Calculated volume per atom and minimum direct gap are given for 8 crystals that contain titanium. The calculations were done with PBE in the unnamed plane-wave code.

```
crystal,volume per atom (Å³),minimum direct gap (eV)
Sr4Ti3O10 (I4/mmm),12.90,2.18
ZrHfTi2O8 (C222),13.05,2.22
Zr2HfTiO8 (Immm),12.41,2.60
Zr3TiO8 (I4/mmm),10.74,1.73
Zr2TiO6 (P-3m1),10.59,2.03
Zr2TiPb3O9 (Amm2),14.31,2.92
Sr2ZrTiO6 (P4mm),13.52,2.36
TiSi3O8 (Pmm2),8.71,1.69
```

Crystals with a larger volume per atom mostly have a larger minimum direct gap as well. This is a tendency, not a strict rule. One exception is ZrHfTi2O8 compared with Zr2HfTiO8: ZrHfTi2O8 has the larger volume per atom of the two (13.05 Å³ against 12.41 Å³), yet its minimum direct gap is smaller (2.22 eV against 2.60 eV). The volume per atom ranges from 8.71 Å³ for TiSi3O8 to 14.31 Å³ for Zr2TiPb3O9.